### Net spin moment per atom and density of states near the Fermi level across crystals that contain hafnium

The table lists the net spin moment per atom and density of states near the Fermi level of 10 crystals that contain hafnium, which we calculate with PBE in GPAW 26.7.0. We use crystal structures that were previously relaxed with PBEsol. The mean atomic mass follows from the formula alone and is not a result of the calculations.

| crystal | structure | net moment per atom (μB) | mean atomic mass (u) | DOS within 0.2 eV of the Fermi level (states/eV per atom) |
|---|---|---|---|---|
| HfTiCr2N4 | P2/m | 0.51 | 48.3 | 0.2 |
| ZrHfVO6 | P3m1 | 0.11 | 46.3 | 0.3 |
| Hf5Co4Ni | P4/mmm | 0.26 | 118.7 | 0.9 |
| Sr2HfRuO6 | I4/m | 0.20 | 55.1 | 0.3 |
| HfCrN2 | P-6m2 | 0.43 | 64.6 | 0.5 |
| HfVN2 | P4/mmm | 0.29 | 64.4 | 0.7 |
| HfCo2Pt2 | I4/mmm | 0.64 | 137.3 | 0.8 |
| HfRuSn2O6 | Fm-3m | 0.20 | 61.3 | 0.3 |
| HfV | WC type | 0.55 | 114.7 | 1.4 |
| HfCrN2 | P3m1 | 0.53 | 64.6 | 0.5 |

With 0.64 μB, HfCo2Pt2 tops the table in net spin moment per atom, and ZrHfVO6 comes last with 0.11 μB. The net spin moment per atom and the mean atomic mass follow a common tendency, with a larger net spin moment per atom generally going with a higher mean atomic mass. Compared with Hf5Co4Ni, HfTiCr2N4 has a larger net spin moment per atom (0.51 μB against 0.26 μB) but a lower mean atomic mass (48.3 u against 118.7 u), contrary to the trend. For the 3 crystals that contain oxygen, we find a mean net spin moment per atom of 0.17 μB. The remaining crystals average 0.46 μB. Some of these crystals exist only on paper, and calculations of this kind do not tell whether the others can be made.